## Films that contain zinc compared by electron affinity, ionisation energy and band gap

This table covers 12 films that contain zinc. Their electron affinity, ionisation energy and band gap were calculated in CP2K at the PBE+D3(BJ) level. Geometries were relaxed with PBEsol before the runs reported here.

```
crystal           crystal structure    film  electron affinity (eV)  ionisation energy (eV)  band gap (eV)
InGaZnO4(11-20)                 R3m   6.6 Å                   4.744                    6.38          1.633
CdZnS2(11-20)                   R3m   7.9 Å                   3.982                    6.04          2.055
MgZn2O3(11-20)                 P3m1   6.5 Å                   3.907                    5.77          1.863
Zn2HgSe3(100)                  Imm2   4.1 Å                   3.707                    5.58          1.874
ZnSiP2(11-20)                  P3m1   7.5 Å                   4.695                    5.18          0.489
ZnCd3HgTe5(010)                  Cm   6.8 Å                   3.654                    5.08          1.423
ZnTe(10-10)                wurtzite  14.8 Å                   3.455                    5.07          1.614
ZnCdHgTe3(11-20)               P3m1   9.0 Å                   3.644                    5.06          1.415
ZnSe2(110)                     Pa-3   6.6 Å                   4.272                    5.03          0.759
HgZnTe2(11-20)                  R3m   6.7 Å                   3.870                    4.99          1.124
LaZnAgAs2(11-20)               P3m1   4.3 Å                   2.883                    3.85          0.968
Ca2ZnN2(110)                 I4/mmm  10.0 Å                   2.565                    3.55          0.982
```

Of all entries, InGaZnO4(11-20) has the largest electron affinity, at 4.744 eV, and Ca2ZnN2(110) the smallest, at 2.565 eV. Broadly, a higher ionisation energy goes with a larger electron affinity in this set. Despite an ionisation energy of 5.58 eV, higher than the 5.03 eV of ZnSe2(110), Zn2HgSe3(100) has an electron affinity of 3.707 eV, which is smaller than the 4.272 eV of ZnSe2(110). With almost equal ionisation energies, 5.18 eV for ZnSiP2(11-20) and 5.08 eV for ZnCd3HgTe5(010), the two still differ clearly in electron affinity: 4.695 eV against 3.654 eV.